## Table of volume per atom, linear thermal expansion coefficient at 300 K and Debye temperature for crystals that contain lithium

For 8 crystals that contain lithium, the table gives the volume per atom, linear thermal expansion coefficient at 300 K and Debye temperature as we calculate them with LDA, using Quantum ESPRESSO.

```
crystal	volume per atom (Å³)	linear thermal expansion at 300 K (×10⁻⁶/K)	elastic Debye temperature (K)
LiAlSi (half-Heusler)	16.6	11	669
Li2Al2SiGe (P-4m2)	16.8	12	570
LiAlGe (half-Heusler)	17.0	13	503
Li2O (antifluorite)	7.6	17	1006
Li2S (antifluorite)	14.4	20	612
LiCl (rock salt)	15.3	36	460
LiBr (rock salt)	18.7	39	297
LiI (rock salt)	24.4	42	221
```

In most cases, a larger linear thermal expansion coefficient at 300 K goes with a lower Debye temperature. Li2O and Li2Al2SiGe go against this tendency. The linear thermal expansion coefficient at 300 K of Li2O is larger (17 ×10⁻⁶/K against 12 ×10⁻⁶/K), yet its Debye temperature is higher (1006 K against 570 K). Going down the group in the series LiCl 36 ×10⁻⁶/K, LiBr 39 ×10⁻⁶/K, LiI 42 ×10⁻⁶/K, the linear thermal expansion coefficient at 300 K increases at every step.